Here we compare 11 films with (11-20) faces that contain oxygen by their electron affinity, band gap and mean nearest-neighbour distance. All values come from calculations with PBE in Quantum ESPRESSO.

```
crystal          crystal structure    film  electron affinity (eV)  band gap (eV)  mean nearest-neighbour distance (Å)
SnPbO2(11-20)                  R3m   3.8 Å                    2.44          2.117                                2.165
NaYO2(11-20)                  R-3m   6.8 Å                    1.64          2.590                                2.196
LiNbO3(11-20)                  R3c  10.4 Å                    3.50          3.153                                1.884
LaAgO2(11-20)                 R-3m   5.8 Å                    1.80          2.116                                2.112
BaMnO3(11-20)             P6_3/mmc   5.8 Å                    3.71          0.428                                2.045
GaCuO2(11-20)             P6_3/mmc   4.5 Å                    4.21          0.580                                1.852
WO3(11-20)                  P6/mmm  12.4 Å                    6.03          0.182                                1.820
ScInO3(11-20)                  R3c  10.9 Å                    4.55          2.007                                2.062
SrSb2O6(11-20)               P-31m   8.0 Å                    5.17          1.891                                2.023
LaAuO2(11-20)                 R-3m   3.9 Å                    2.02          2.930                                2.066
Cs6IClO2(11-20)              P-6m2  12.2 Å                    1.16          1.064                                3.001
```

The smallest mean nearest-neighbour distance belongs to WO3(11-20) (1.820 Å), the largest mean nearest-neighbour distance to Cs6IClO2(11-20) (3.001 Å). As a rule, the mean nearest-neighbour distance is smaller where the electron affinity is larger. The tendency does not hold for ScInO3(11-20) and LiNbO3(11-20). Although ScInO3(11-20) has a larger electron affinity (4.55 eV against 3.50 eV), its mean nearest-neighbour distance is larger than that of LiNbO3(11-20) (2.062 Å against 1.884 Å).